**Calculated surface energy and mean nearest-neighbour distance of films that contain nitrogen**

The table lists the surface energy and mean nearest-neighbour distance of 12 films that contain nitrogen, which I calculated with PET-MAD-S 1.6 in UPET 0.3.1.

| crystal | crystal structure | film | surface energy (J/m²) | mean nearest-neighbour distance (Å) |
|---|---|---|---|---|
| YInN2(001) | I4_1/amd | 11.6 Å | 1.149 | 2.31 |
| In2PN(11-20) | P3m1 | 7.8 Å | 0.510 | 2.20 |
| Sc3In2N5(010) | Immm | 4.6 Å | 1.131 | 2.19 |
| Ta3NbN4(100) | Imm2 | 4.4 Å | 3.370 | 2.10 |
| Y2Sc3N5(100) | C2/m | 4.8 Å | 3.230 | 2.07 |
| Ti5C2N3(100) | C2/m | 8.7 Å | 4.374 | 2.01 |
| Sc2AlN3(10-10) | P-3m1 | 8.1 Å | 3.469 | 2.00 |
| CaGaN(100) | P4/nmm | 3.5 Å | 0.990 | 1.96 |
| InAlN2(11-20) | R3m | 9.9 Å | 1.539 | 1.92 |
| GaN(10-10) | wurtzite | 11.0 Å | 1.848 | 1.89 |
| Li4NF(001) | I4_1/a | 4.9 Å | 0.729 | 1.89 |
| GaAlN2(010) | Pmc2_1 | 10.9 Å | 1.903 | 1.86 |

There is no clear pattern connecting the surface energy with the mean nearest-neighbour distance in these data. Of all entries, YInN2(001) shows the largest mean nearest-neighbour distance, at 2.31 Å, while the smallest mean nearest-neighbour distance belongs to GaAlN2(010), at 1.86 Å.